### Calculated maximum shift of a host atom and defect formation energy of point defects in crystals that contain gold

Calculations with SevenNet-l3i5, carried out in SevenNet 0.13.0, provided the maximum shift of a host atom and defect formation energy of the 12 point defects in crystals that contain gold given in the table.

| crystal | crystal structure | defect | max. shift of a host atom (Å) | defect formation energy (eV) |
|---|---|---|---|---|
| Al2CuAuO4 | P-6m2 | O vacancy (next to 3 Al and 1 Cu), cell of 31 atoms | 0.2 | 5.2 |
| Au3Pd | Cu3Au type | C interstitial, cell of 33 atoms | 0.2 | 3.3 |
| LiAuS | Fddd | Li vacancy, cell of 23 atoms | 0.2 | 2.1 |
| InAgAu3 | P3m1 | In vacancy, cell of 29 atoms | 0.4 | 1.4 |
| GaAuGeTe4 | I-4 | Te-on-Au antisite, cell of 35 atoms | 0.5 | 1.1 |
| ScAu3 | P6_3/mmc | Sc interstitial, cell of 25 atoms | 3.9 | 0.9 |
| AgAuTe4 | P2/c | Te interstitial, cell of 25 atoms | 2.5 | 0.9 |
| Cu3AuSn2Bi2 | P3m1 | Sn-on-Au antisite, cell of 32 atoms | 0.2 | 0.7 |
| Au2PdPt | P2/m | Au vacancy (next to 6 Au, 2 Pd and 4 Pt), cell of 31 atoms | 0.1 | 0.6 |
| Au | fcc | Au vacancy, cell of 26 atoms | 0.1 | 0.4 |
| Cu2AuSn | Amm2 | Sn vacancy (site 2 of 2), cell of 31 atoms | 1.7 | 0.3 |
| YAu | CsCl type | Au-on-Y antisite, cell of 32 atoms | 0.3 | −1.1 |

No clear relation between the defect formation energy and the maximum shift of a host atom is apparent in this table. Defect energies are reported for neutral defects, with atoms exchanged with the pure elements.